**Results of a calculation of effective hole mass, band gap and effective electron mass for crystals of space group I4/mmm**

In a series of GPAW calculations with GLLB-SC, the effective hole mass, band gap and effective electron mass were determined for 8 crystals of space group I4/mmm, and the table summarizes the outcome. All calculations start from crystal structures that had been relaxed beforehand with r2SCAN. No calculation was needed for the mean atomic mass, which is obtained directly from the chemical formula.

| crystal | mean atomic mass (u) | hole mass (mₑ) | band gap (eV) | electron mass (mₑ) |
|---|---|---|---|---|
| CaO2 | 24.03 | 2.661 | 5.37 | 1.7 |
| Al2GaN3 | 27.62 | 0.833 | 4.50 | 0.6 |
| Sc2GaN3 | 33.61 | 0.433 | 1.94 | 0.4 |
| SrS2 | 50.58 | 1.069 | 3.10 | 1.0 |
| Sr2SnO4 | 51.14 | 1.748 | 5.52 | 0.4 |
| BaO2 | 56.44 | 3.771 | 5.51 | 0.6 |
| Bi2Cl5F | 76.78 | 0.168 | 2.68 | 0.2 |
| SrSe2 | 81.85 | 0.844 | 1.65 | 0.5 |

As a rule, though not without exceptions, the crystals with a larger effective hole mass are also those with a larger band gap. One pair that departs from this trend is SrSe2 and Bi2Cl5F. Although the effective hole mass of SrSe2 is larger (0.844 mₑ compared with 0.168 mₑ), its band gap of 1.65 eV is smaller than the 2.68 eV found for Bi2Cl5F. Averaged over the 3 crystals that contain oxygen, the band gap comes to 5.47 eV, compared with 2.77 eV for the others.